For 11 crystals of two elements, the table gives mean nearest-neighbour distance, density and minimum direct gap as calculated with PBE in Quantum ESPRESSO. The mean atomic mass is not a result of the calculations but follows directly from the formula. Compared with measurement, PBE usually overestimates volumes slightly and therefore underestimates densities slightly.

```
crystal         mean atomic mass (u)  mean nearest-neighbour distance (Å)  density (g/cm³)  minimum direct gap (eV)
Li3Sb (Fm-3m)                  35.65                               2.8329              3.4                    2.311
Rb2O (R-3m)                    62.31                               2.7876              3.0                    0.522
Sc2Se3 (Pnma)                  65.37                               2.7596              5.1                    0.229
SiSn (P3m1)                    73.40                               2.5860              4.4                    0.200
MgCl2 (rutile)                 31.74                               2.5024              2.3                    4.490
SiGe3 (R3m)                    61.49                               2.4420              4.5                    0.206
Sc2O3 (Ia-3)                   27.58                               2.0998              3.8                    3.875
NaO (P-62m)                    19.49                               1.9685              2.5                    2.190
WO3 (P1)                       57.96                               1.8100              6.0                    2.914
B4C3 (R-3m)                    11.32                               1.6163              3.0                    2.357
CO2 (P3_121)                   14.67                               1.4044              3.3                    6.273
```

CO2 shows the largest minimum direct gap here (6.273 eV), SiSn the smallest (0.200 eV). A tendency is clear: where the mean atomic mass is higher, the minimum direct gap is mostly smaller. Against the trend, the minimum direct gap of MgCl2 (4.490 eV) is larger than that of B4C3 (2.357 eV), even though the mean atomic mass of MgCl2 is higher, 31.74 u against 11.32 u.